We compute the effective hole mass, volume per atom and effective electron mass of 10 crystals of space group R3m that contain selenium with LDA, using GPAW, and collect the results in the table.

```
crystal	hole mass (mₑ)	volume per atom (Å³)	electron mass (mₑ)
MgZnSe2	0.293	23.31	0.1
MoSe2	0.909	19.28	0.5
GaSe	0.182	23.50	0.1
BeCdSeS	0.375	19.98	0.2
MoTeSe	1.109	21.39	0.5
GePbTeSe	0.098	26.40	0.1
GaInTeSe	0.104	28.14	0.1
Al2SeS	0.459	22.29	0.4
MgCdSeS	0.377	24.42	0.2
CdPbSeS	0.396	23.02	0.2
```

A larger volume per atom tends to go with a smaller effective electron mass in this set. An exception is Al2SeS, whose volume per atom of 22.29 Å³ is larger than that of BeCdSeS (19.98 Å³), while its effective electron mass, 0.4 mₑ, is larger than that of BeCdSeS, 0.2 mₑ. Another exception involves MgCdSeS and MgZnSe2. Although the volume per atom of MgCdSeS is larger (24.42 Å³ against 23.31 Å³), the effective electron mass of MgCdSeS is larger than that of MgZnSe2 (0.2 mₑ against 0.1 mₑ). For the 3 crystals that contain tellurium, the mean volume per atom is 25.31 Å³, while the remaining crystals average 22.26 Å³. The volume per atom reaches its maximum for GaInTeSe (28.14 Å³) and its minimum for MoSe2 (19.28 Å³). As is usual for LDA, the volumes are slightly too small and the densities slightly too high.